We report the maximum gap near the Fermi level and maximum atomic spin moment of 7 point defects in crystals that contain tellurium, calculated at the PBE+D3(BJ) level with CP2K 2026.2. All structures had been optimised with PBE before the present calculations.

| crystal | crystal structure | defect | max. gap near the Fermi level (eV) | max. spin moment of an atom (μB) |
|---|---|---|---|---|
| Li2AlGaTe4 | I-4 | Al vacancy, cell of 31 atoms | 1.04 | 0.5 |
| Ga2TeSe | – | Ga-on-Se antisite, sheet, cell of 36 atoms | 0.72 | 0.3 |
| B2TeS2 | I4_1md | Sn-doped, cell of 30 atoms | 0.74 | 0.2 |
| BaTe | rock salt | C interstitial, cell of 33 atoms | 1.00 | 1.4 |
| BiTeI | – | 25% Si, sheet | 0.34 | 0.4 |
| Ba2TeO | C2/m | Te vacancy, +0.75% biaxial strain in the (11-20) plane, cell of 35 atoms | 1.01 | 0.0 |
| Li3SbTe4 | P-43m | Te-on-Sb antisite, cell of 32 atoms | 0.53 | 0.2 |

The data provide no clear evidence of a correlation between the maximum gap near the Fermi level and the maximum atomic spin moment. Comparing the C interstitial in BaTe with the Te vacancy in Ba2TeO, the maximum gap near the Fermi level is almost unchanged (1.00 eV and 1.01 eV), yet the maximum atomic spin moment separates them clearly, with 1.4 μB and 0.0 μB. The C interstitial in BaTe shows the largest maximum atomic spin moment of the set (1.4 μB). At the other end lies the Te vacancy in Ba2TeO, with 0.0 μB.